On the minimum optical phonon frequency, bulk modulus and shear modulus of crystals that contain zinc

Calculations with MACE 0.3.16 at the MACE-MPA-0 level furnish the minimum optical phonon frequency, bulk modulus and shear modulus of the 19 crystals that contain zinc collected in the following table.

<table>
<tr><th>crystal</th><th>structure</th><th>min. optical phonon at Γ (cm⁻¹)</th><th>bulk modulus (GPa)</th><th>shear modulus (GPa)</th></tr>
<tr><td>ZnCu2PbTe4</td><td>Aem2</td><td>25.3</td><td>35.2</td><td>8</td></tr>
<tr><td>Mg2ZnCdTe4</td><td>R3m</td><td>24.5</td><td>36.6</td><td>13</td></tr>
<tr><td>ZnAu2SnTe4</td><td>I-42m</td><td>24.1</td><td>39.6</td><td>10</td></tr>
<tr><td>ZnAu2SiSe2S2</td><td>C2</td><td>13.2</td><td>45.1</td><td>13</td></tr>
<tr><td>Zn3Sb2P4</td><td>P-43m</td><td>54.6</td><td>52.8</td><td>7</td></tr>
<tr><td>Zn2HgSe2S</td><td>Imm2</td><td>30.5</td><td>53.6</td><td>21</td></tr>
<tr><td>TbZn2Ga</td><td>Heusler</td><td>127.6</td><td>56.1</td><td>5</td></tr>
<tr><td>Mg2ZnCdS4</td><td>Pm</td><td>52.8</td><td>56.5</td><td>20</td></tr>
<tr><td>Mg2Zn2CdS5</td><td>R3m</td><td>34.8</td><td>58.9</td><td>22</td></tr>
<tr><td>Zn5CdSeS5</td><td>P3m1</td><td>32.8</td><td>62.8</td><td>27</td></tr>
<tr><td>ZnBeCdS3</td><td>P3m1</td><td>49.1</td><td>62.9</td><td>26</td></tr>
<tr><td>ZrZn4Sb2P2</td><td>P4/mmm</td><td>35.5</td><td>71.7</td><td>25</td></tr>
<tr><td>Mg4ZnS5</td><td>C2/m</td><td>63.3</td><td>72.5</td><td>46</td></tr>
<tr><td>LiZnFe2As2</td><td>P4mm</td><td>100.6</td><td>91.0</td><td>36</td></tr>
<tr><td>ZnSnO3</td><td>Cm</td><td>66.3</td><td>98.0</td><td>34</td></tr>
<tr><td>Ba2ZnSeO6</td><td>Fm-3m</td><td>102.5</td><td>106.4</td><td>42</td></tr>
<tr><td>YNbZn2O6</td><td>Cc</td><td>65.9</td><td>112.4</td><td>28</td></tr>
<tr><td>Zn5CuO6</td><td>P3m1</td><td>41.5</td><td>129.2</td><td>34</td></tr>
<tr><td>Mn3Zn2Cr3C2</td><td>P4mm</td><td>95.2</td><td>148.6</td><td>83</td></tr>
</table>

Taken as a whole, the table shows the bulk modulus increasing with the minimum optical phonon frequency, albeit not in every case. Compare TbZn2Ga with Zn5CuO6: the minimum optical phonon frequency is higher for TbZn2Ga (127.6 cm⁻¹, against 41.5 cm⁻¹), whereas the bulk modulus is lower (56.1 GPa, against 129.2 GPa). A similar departure is seen for Zn3Sb2P4 relative to Zn5CdSeS5: with a minimum optical phonon frequency of 54.6 cm⁻¹ against 32.8 cm⁻¹, Zn3Sb2P4 has the higher value, and yet its bulk modulus is lower, 52.8 GPa compared with 62.8 GPa for Zn5CdSeS5.